**Calculated lattice parameter a and density of crystals of the Cu3Au type that contain tungsten**

We calculated the lattice parameter a and density of 7 crystals of the Cu3Au type that contain tungsten with PET-OMat-S, using UPET 0.3.1. The values are collected below. The mean atomic mass is not a calculated result. It follows from the formula.

```json
[
  {"crystal": "RuW3", "mean atomic mass (u)": 163.1, "a (Å)": 3.9768, "density (g/cm³)": 17.23},
  {"crystal": "NiW3", "mean atomic mass (u)": 152.6, "a (Å)": 3.9042, "density (g/cm³)": 17.03},
  {"crystal": "AgW3", "mean atomic mass (u)": 164.8, "a (Å)": 4.0149, "density (g/cm³)": 16.92},
  {"crystal": "CuW3", "mean atomic mass (u)": 153.8, "a (Å)": 3.9232, "density (g/cm³)": 16.91},
  {"crystal": "NbW3", "mean atomic mass (u)": 161.1, "a (Å)": 4.0891, "density (g/cm³)": 15.65},
  {"crystal": "Ru3W", "mean atomic mass (u)": 121.8, "a (Å)": 3.8588, "density (g/cm³)": 14.08},
  {"crystal": "Co3W", "mean atomic mass (u)": 90.2, "a (Å)": 3.5907, "density (g/cm³)": 12.94}
]
```

Sorting by lattice parameter a roughly sorts by mean atomic mass too: a larger lattice parameter a mostly goes with a higher mean atomic mass. NbW3 and RuW3 break the pattern. NbW3 has the larger lattice parameter a, 4.0891 Å to 3.9768 Å, but its mean atomic mass is lower, 161.1 u to 163.1 u.